# Gap between filled and empty levels and defect formation energy of sulfur vacancies

The table below lists the gap between filled and empty levels and defect formation energy of 15 sulfur vacancies, as calculated with PBE in GPAW.

| crystal | crystal structure | defect | gap between filled and empty levels (eV) | defect formation energy (eV) |
|---|---|---|---|---|
| Ga2SeS | – | S vacancy, sheet, cell of 31 atoms | 1.03 | 2.683 |
| RbHf2AlS5O | Amm2 | S vacancy (next to 1 Al), cell of 29 atoms | 1.01 | 3.068 |
| Zn6SeS5 | P3m1 | S vacancy (site 3 of 5), cell of 35 atoms | 1.72 | 3.535 |
| HfTiS4 | Pc | S vacancy (site 3 of 4), cell of 23 atoms | 0.00 | 2.102 |
| BaPbS2O8 | Pmc2_1 | S vacancy (site 2 of 2), cell of 23 atoms | 0.38 | 8.395 |
| Mg2Zn3S5 | R3m | S vacancy (site 5 of 5), cell of 29 atoms | 1.83 | 3.801 |
| NaS2 | I-42d | S vacancy (2-fold site), cell of 23 atoms | 1.39 | -0.473 |
| MgZn3S4 | P3m1 | S vacancy (site 1 of 4), cell of 31 atoms | 1.83 | 3.768 |
| Sb4Te3S3 | – | S vacancy (3-fold site), sheet, cell of 19 atoms | 0.35 | 1.036 |
| Ga2Cu2Se3S | C2 | S vacancy, cell of 31 atoms | 0.44 | 2.505 |
| MgCd3S4 | Amm2 | S vacancy (next to 4 Cd), cell of 31 atoms | 1.44 | 2.615 |
| Sn2SeS3 | Ima2 | S vacancy (site 2 of 2), cell of 23 atoms | 0.39 | 1.290 |
| Cd5Se2S3 | R3m | S vacancy (site 2 of 3), cell of 29 atoms | 0.87 | 2.796 |
| NaCrSeS | R3m | S vacancy, cell of 27 atoms | 0.00 | 3.147 |
| LiYS2 | R-3m | S vacancy, cell of 27 atoms | 0.00 | 4.544 |

Within this table, the defect formation energy and the gap between filled and empty levels show no clear relation to each other. For the subset of 3 crystals that contain zinc, the average gap between filled and empty levels amounts to 1.79 eV, whereas the other crystals give an average of 0.61 eV.